## Computed band gaps, crystals of space group R3m that contain chlorine

Calculations with rev-vdW-DF2 in Quantum ESPRESSO gave the band gaps of the 11 crystals of space group R3m that contain chlorine in this table. The mean atomic mass is not a calculated result. It follows from the formula.

\begin{tabular}{lrr}
\hline
crystal & mean atomic mass (u) & band gap (eV) \\
\hline
Tl2GeI3Cl3 & 107.6 & 0.0 \\
PdBrCl & 73.9 & 0.0 \\
InTlGeI3Cl3 & 97.7 & 0.0 \\
AuBiNCl & 113.9 & 0.2 \\
CuBiNCl & 80.5 & 0.3 \\
AgBiNCl & 91.6 & 0.7 \\
GaInAsCl & 73.7 & 0.9 \\
BaSnPCl & 80.6 & 1.1 \\
ScInAsCl & 67.5 & 1.3 \\
LaAgNCl & 74.1 & 1.5 \\
Ga2PCl & 51.5 & 1.6 \\
\hline
\end{tabular}

As a tendency, the band gap is smaller where the mean atomic mass is higher. AgBiNCl and PdBrCl go against it. Although the mean atomic mass of AgBiNCl (91.6 u) is higher than that of PdBrCl (73.9 u), its band gap (0.7 eV) is larger than the 0.0 eV of PdBrCl. PdBrCl and GaInAsCl have nearly the same mean atomic mass (73.9 u and 73.7 u), but their band gap differs clearly: 0.0 eV against 0.9 eV.

These results say nothing about whether each crystal can be made. Some exist only on paper.